**Computed volume per atom and minimum direct gap of crystals that contain aluminium**

For 17 crystals that contain aluminium, the volume per atom and minimum direct gap listed in the table are results of calculations carried out with VASP 6.6.1 at the r2SCAN+D4 level. The column of mean atomic masses derives from the formulas and not from the calculations.

```
crystal     structure  mean atomic mass (u)  volume per atom (Å³)  minimum direct gap (eV)
Zn2Al3GaO8       R-3m                  29.2                   9.6                     4.38
AlN          wurtzite                  20.5                  10.3                     5.00
LaAlO3           Imma                  42.8                  10.8                     4.32
AlBiO3            R3c                  56.8                  10.9                     3.44
Al4CO4         Cmc2_1                  20.4                  12.3                     4.54
InAlN2         Pmn2_1                  42.5                  12.6                     1.52
AlPO4             I-4                  20.3                  14.9                     6.62
AlSbO4            I-4                  35.5                  18.3                     3.95
AlGa2P3          P3m1                  43.2                  20.1                     2.42
AlP          wurtzite                  29.0                  20.3                     2.96
Al5GaAs5P          Cm                  50.9                  22.2                     2.06
AlAs         wurtzite                  51.0                  22.6                     2.33
Al4SbAs3         Amm2                  56.8                  24.2                     1.13
Al2SbP           P3m1                  51.7                  24.5                     0.73
Al4Te2SeS        P3m1                  59.3                  27.4                     1.87
AlSb         wurtzite                  74.4                  29.2                     1.41
InAlSb2          P3m1                  96.3                  31.9                     0.90
```

On the whole, the volume per atom and the minimum direct gap move in opposite directions: where the volume per atom is larger, the minimum direct gap is usually smaller. One departure from the trend concerns AlPO4 and LaAlO3. Although the volume per atom of AlPO4 is larger, at 14.9 Å³ compared with 10.8 Å³, its minimum direct gap is larger, 6.62 eV against 4.32 eV. A similar exception appears for AlP and InAlN2. Here AlP shows the larger volume per atom (20.3 Å³ versus 12.6 Å³), and yet the minimum direct gap of AlP, 2.96 eV, is larger than the 1.52 eV obtained for InAlN2. The volume per atom spans the range from 9.6 Å³ for Zn2Al3GaO8 to 31.9 Å³ for InAlSb2. Those 6 crystals in the table that contain oxygen show a mean volume per atom of 12.8 Å³, the rest one of 22.3 Å³. In the sequence AlN 10.3 Å³, AlP 20.3 Å³, AlAs 22.6 Å³, AlSb 29.2 Å³, which differs only in one element taken from successive rows of a group, the volume per atom increases monotonically. These calculations leave open whether each of the crystals can be made, and several of them have so far existed only on paper.